**Fermi velocity and density of states near the Fermi level for crystals that contain titanium**

For 7 crystals that contain titanium, the Fermi velocity and density of states near the Fermi level were calculated in Quantum ESPRESSO with LDA. The results are tabulated here. Mean atomic mass is taken from the formula, not from the calculations.

```
crystal      structure  mean atomic mass (u)  mean Fermi velocity (×10⁵ m/s)  DOS within 0.2 eV of the Fermi level (states/eV per atom)
TiW3              P2/m                   150                           4.410                                                      0.843
TiRh            P4/mmm                    75                           3.578                                                      1.226
HfTiSi    half-Heusler                    85                           1.999                                                      1.889
TiOs         CsCl type                   119                           8.185                                                      0.199
TiMoN2          P4/mmm                    43                           5.672                                                      0.548
TiMo              Cmme                    72                           3.047                                                      1.371
TiAlAgIr         F-43m                    94                           2.758                                                      0.849
```

Of all entries, HfTiSi shows the highest density of states near the Fermi level (1.889 states/eV per atom) and TiOs the lowest density of states near the Fermi level (0.199 states/eV per atom). In most cases, the density of states near the Fermi level is lower where the Fermi velocity is higher. TiRh has a higher Fermi velocity than TiAlAgIr (3.578 ×10⁵ m/s against 2.758 ×10⁵ m/s). Its density of states near the Fermi level is nevertheless higher: 1.226 states/eV per atom against 0.849 states/eV per atom.